Below are the density of states near the Fermi level, work function and surface energy of 14 films with (001) faces. All values come from calculations with LDA in GPAW.

```
crystal     crystal structure    film  DOS within 0.2 eV of the Fermi level (states/eV per atom)  work function (eV)  surface energy (J/m²)
TiB(001)                 Pnma   6.7 Å                                                        0.8               3.892                    3.5
HfGe2(001)               Cmcm   9.3 Å                                                        0.4               4.468                    1.5
TiN(001)            rock salt   6.3 Å                                                        0.4               3.152                    1.7
ZrS(001)               P4/nmm  10.7 Å                                                        0.6               3.546                    0.5
LiZn(001)               Fd-3m   7.4 Å                                                        0.5               3.513                    1.1
TiSi2(001)               Fddd   8.4 Å                                                        0.7               3.955                    2.2
TiSi(001)                Pnma   9.8 Å                                                        0.8               4.312                    2.8
RhRu2(001)               C2/c   4.2 Å                                                        1.4               5.408                    2.9
Co4Cu(001)               Immm   6.1 Å                                                        1.0               4.871                    3.2
MgAg2(001)               Immm   4.4 Å                                                        0.3               4.512                    1.4
VO2(001)             P4_2/mnm   6.8 Å                                                        0.6               4.721                    1.6
In(001)                   fcc   9.2 Å                                                        0.4               4.322                    0.5
YTiO3(001)               Pnma   7.8 Å                                                        0.6               3.275                    1.6
Pt(001)                   fcc   3.9 Å                                                        1.8               6.078                    2.4
```

As a tendency, a higher surface energy goes with a higher density of states near the Fermi level. A few crystals may depart from it. The trend does not hold for TiN(001) and ZrS(001). Although TiN(001) has the higher surface energy, 1.7 J/m² compared with 0.5 J/m², its density of states near the Fermi level of 0.4 states/eV per atom is lower than that of ZrS(001), 0.6 states/eV per atom. The tendency is broken once more by TiB(001) and Pt(001). For TiB(001) we find a surface energy of 3.5 J/m², and for Pt(001) one of 2.4 J/m², so TiB(001) has the higher surface energy. Its density of states near the Fermi level, however, is 0.8 states/eV per atom and therefore lower than the 1.8 states/eV per atom found for Pt(001). The density of states near the Fermi level ranges from 0.3 states/eV per atom for MgAg2(001) to 1.8 states/eV per atom for Pt(001).